Calculations with r2SCAN+rVV10, run in VASP 6.6.1, provide the formation energy, band gap and volume per atom of the 7 crystals of space group C2/c in the table below.

| crystal | formation energy (eV/atom) | band gap (eV) | volume per atom (Å³) |
|---|---|---|---|
| Sn3TeSe2 | −0.37 | 0.0 | 28.482 |
| Pb3TeSe2 | −0.60 | 0.7 | 30.782 |
| CrHg2O4 | −1.16 | 0.8 | 16.064 |
| Hg2MoO4 | −1.42 | 1.8 | 16.085 |
| Hg2WO4 | −1.51 | 1.9 | 16.092 |
| LiMgBO3 | −2.70 | 5.5 | 8.854 |
| NaMgBO3 | −2.70 | 4.7 | 9.729 |

The band gap and the volume per atom tend to move in opposite directions: a larger band gap usually comes with a smaller volume per atom. Hg2WO4 runs against this tendency: its band gap is larger than that of CrHg2O4 (1.9 eV against 0.8 eV), yet its volume per atom is larger (16.092 Å³ against 16.064 Å³). The smallest volume per atom belongs to LiMgBO3 (8.854 Å³), the largest volume per atom to Pb3TeSe2 (30.782 Å³).